The table holds substitution energy and density of states near the Fermi level for 9 point defects in crystals that contain sulfur. The values come from optB88-vdW calculations run in CP2K.

```json
[
  {"crystal": "Sn2TeS3", "crystal structure": "P3m1", "defect": "Cl-doped, cell of 24 atoms", "substitution energy (eV)": -0.5, "DOS within 0.4 eV of the Fermi level (states/eV per atom)": 0.44},
  {"crystal": "NbSnSe2S2", "crystal structure": "P3m1", "defect": "Ta-doped, cell of 24 atoms", "substitution energy (eV)": -0.1, "DOS within 0.4 eV of the Fermi level (states/eV per atom)": 0.39},
  {"crystal": "HfTiSn2S8", "crystal structure": "Cm", "defect": "Sb-doped, cell of 24 atoms", "substitution energy (eV)": 0.4, "DOS within 0.4 eV of the Fermi level (states/eV per atom)": 0.17},
  {"crystal": "ReSnS4", "crystal structure": "P-6m2", "defect": "Br-doped, cell of 24 atoms", "substitution energy (eV)": 1.1, "DOS within 0.4 eV of the Fermi level (states/eV per atom)": 0.49},
  {"crystal": "TaMoS4", "crystal structure": "P-6m2", "defect": "I-doped, cell of 24 atoms", "substitution energy (eV)": 1.5, "DOS within 0.4 eV of the Fermi level (states/eV per atom)": 0.43},
  {"crystal": "HfTeS", "crystal structure": "P3m1", "defect": "As-doped, cell of 27 atoms", "substitution energy (eV)": 1.9, "DOS within 0.4 eV of the Fermi level (states/eV per atom)": 0.14},
  {"crystal": "TaWS4", "crystal structure": "P-6m2", "defect": "Al-doped, cell of 24 atoms", "substitution energy (eV)": 2.5, "DOS within 0.4 eV of the Fermi level (states/eV per atom)": 0.52},
  {"crystal": "NbWTe2S2", "crystal structure": "P-6m2", "defect": "In-doped, cell of 24 atoms", "substitution energy (eV)": 2.8, "DOS within 0.4 eV of the Fermi level (states/eV per atom)": 0.70},
  {"crystal": "HfWTe3S", "crystal structure": "P3m1", "defect": "In-doped, cell of 24 atoms", "substitution energy (eV)": 3.0, "DOS within 0.4 eV of the Fermi level (states/eV per atom)": 0.33}
]
```

The highest density of states near the Fermi level in the table belongs to In-doped NbWTe2S2 (0.70 states/eV per atom), the lowest to As-doped HfTeS (0.14 states/eV per atom). Here substitution energy and density of states near the Fermi level vary without a clear connection. The mean density of states near the Fermi level is 0.21 states/eV per atom among the 3 crystals that contain hafnium and 0.49 states/eV per atom among the rest. The defects are neutral, and their energies refer to atoms exchanged with the pure elements.